### Calculated minimum direct gaps of crystals that contain oxygen

Listed are 13 crystals that contain oxygen together with their minimum direct gaps. The numbers come from calculations with LAK, run in VASP. The geometries used here come from an earlier relaxation with r2SCAN, not with the method that produced the tabulated values. Unlike the other columns, the mean atomic mass comes from the formula alone and needs no calculation.

```
crystal,mean atomic mass (u),minimum direct gap (eV)
HfWO5 (Pm),63.2,1.377
LaInO3 (Pnma),60.3,3.844
AlBiO3 (Imma),56.8,2.530
LaNbSn2O6 (P4/mmm),56.5,0.189
ZrO2 (P2_1/c),41.1,4.305
ZnCu2O4 (I4_1/a),36.6,0.956
CdSeO4 (Pmn2_1),42.6,3.184
GaHO2 (Pmn2_1),25.7,4.384
ZnO (rock salt),40.7,3.212
ZrHfO4 (P-4m2),55.6,5.068
AlAgO2 (Pna2_1),41.7,1.696
TaNbO5 (Pmc2_1),50.6,3.293
HfAl2PbO6 (I-42m),53.6,3.799
```

If you sort the entries by minimum direct gap, the mean atomic mass does not follow any clear pattern.